### Computed values of mean nearest-neighbour distance and surface energy for films that contain oxygen

The following table contains mean nearest-neighbour distance and surface energy for 16 films that contain oxygen. The values were calculated with MACE 0.3.16 at the MACE-MPA-0 level.

```
crystal         crystal structure    film  mean nearest-neighbour distance (Å)  surface energy (J/m²)
Mg4ZnO5(010)                 Immm   6.3 Å                                2.121                   0.78
KLaNb2O6(100)               I-42m   8.5 Å                                2.099                   0.72
MgZnO2(100)                  Pmmn   4.6 Å                                2.092                   1.82
Na2HgO2(100)               I4/mmm   5.2 Å                                2.091                   0.59
ZrHfO4(001)                  P2_1  10.6 Å                                2.058                   2.05
SrRuO3(100)                  Pnma   5.5 Å                                2.039                   1.07
NbO(110)                    Pm-3m   4.0 Å                                2.017                   2.37
NaLaNi2O4(010)               Amm2   7.3 Å                                2.006                   0.56
TiTaO4(010)                  Cmmm  13.6 Å                                1.978                   0.42
MgZn2CdO4(010)               Amm2  12.0 Å                                1.974                   2.00
WO3(11-20)                 P6/mmm   8.7 Å                                1.915                   1.38
HfTiO4(010)                    Pc  14.8 Å                                1.907                   1.23
LiTaO3(010)                  Cmcm  11.3 Å                                1.900                   2.66
TiNbO4(010)                  Pnc2   4.7 Å                                1.865                   1.01
TiO2(010)                    Pnma   7.5 Å                                1.826                   0.41
MgO2(11-20)                  R-3m   7.9 Å                                1.673                   1.33
```

Within this set of crystals, the mean nearest-neighbour distance shows no evident dependence on the surface energy. The surface energy ranges from 0.41 J/m² for TiO2(010) to 2.66 J/m² for LiTaO3(010).